Computed change in volume per atom and density of states near the Fermi level of hafnium-doped crystals

The change in volume per atom and density of states near the Fermi level in the following table were computed in Quantum ESPRESSO 7.5 with PBEsol, for 10 hafnium-doped crystals.

<table>
<tr><th>crystal</th><th>crystal structure</th><th>defect</th><th>change in volume (%)</th><th>DOS within 0.4 eV of the Fermi level (states/eV per atom)</th></tr>
<tr><td>Sc2PCl3</td><td>P4/mmm</td><td>Hf-doped, cell of 24 atoms</td><td>-0.152</td><td>0.268</td></tr>
<tr><td>ZrTiN2</td><td>P-6m2</td><td>Hf-doped, cell of 36 atoms</td><td>-0.168</td><td>0.290</td></tr>
<tr><td>TaNbC2</td><td>P4/mmm</td><td>Hf-doped, cell of 32 atoms</td><td>0.598</td><td>0.325</td></tr>
<tr><td>TiSi2</td><td>Fddd</td><td>Hf-doped, cell of 36 atoms</td><td>1.284</td><td>0.355</td></tr>
<tr><td>TiPd2</td><td>I4/mmm</td><td>Hf-doped, cell of 27 atoms</td><td>1.213</td><td>0.642</td></tr>
<tr><td>ZrZnNi4</td><td>F-43m</td><td>Hf-doped, cell of 24 atoms</td><td>-0.354</td><td>0.689</td></tr>
<tr><td>TaW</td><td>Cmmm</td><td>Hf-doped, cell of 32 atoms</td><td>0.477</td><td>0.766</td></tr>
<tr><td>NbCr2</td><td>cubic Laves</td><td>Hf-doped, cell of 24 atoms</td><td>0.747</td><td>1.048</td></tr>
<tr><td>Zr2Ir</td><td>I4/mcm</td><td>Hf-doped, cell of 24 atoms</td><td>-0.114</td><td>1.125</td></tr>
<tr><td>ZrV2</td><td>cubic Laves</td><td>Hf-doped, cell of 24 atoms</td><td>-0.159</td><td>1.816</td></tr>
</table>

Hf-doped TiSi2 has the largest change in volume per atom in the table, 1.284 %, and Hf-doped ZrZnNi4 the smallest, -0.354 %. I don't see a clear connection between the density of states near the Fermi level and the change in volume per atom in these results. On average, the change in volume per atom is -0.199 % for the 4 crystals that contain zirconium and 0.695 % for the remaining ones.